The table lists the density and minimum direct gap of 11 elemental crystals. All values were calculated with r2SCAN+D3(BJ) in GPAW 26.7.0.

| crystal | structure | density (g/cm³) | minimum direct gap (eV) |
|---|---|---|---|
| Ge | P6_3/mmc | 5.344 | 0.3 |
| N | P4_2/mnm | 1.195 | 7.7 |
| I | Cmce | 5.047 | 1.3 |
| C | diamond | 3.556 | 5.9 |
| O | Cmcm | 2.212 | 1.3 |
| S | P3_121 | 2.162 | 2.5 |
| S | R-3 | 2.330 | 2.2 |
| Te | P3_121 | 6.268 | 0.3 |
| S | Pnnm | 2.101 | 2.5 |
| Se | R-3 | 4.877 | 1.7 |
| O | C2/m | 2.319 | 1.3 |

The minimum direct gap and the density mostly move in opposite ways. A crystal with a larger minimum direct gap usually has a lower density. The trend fails for C and O (Cmcm). Their minimum direct gap values are 5.9 eV and 1.3 eV. Their density values are 3.556 g/cm³ and 2.212 g/cm³. The density of C is higher, although its minimum direct gap is larger. Likewise, Se does not follow the trend when set beside O (C2/m). It has a larger minimum direct gap (1.7 eV against 1.3 eV). Yet its density is higher (4.877 g/cm³ against 2.319 g/cm³). Split the table in two. The 3 crystals that contain sulfur have a mean density of 2.198 g/cm³. The rest have 3.852 g/cm³.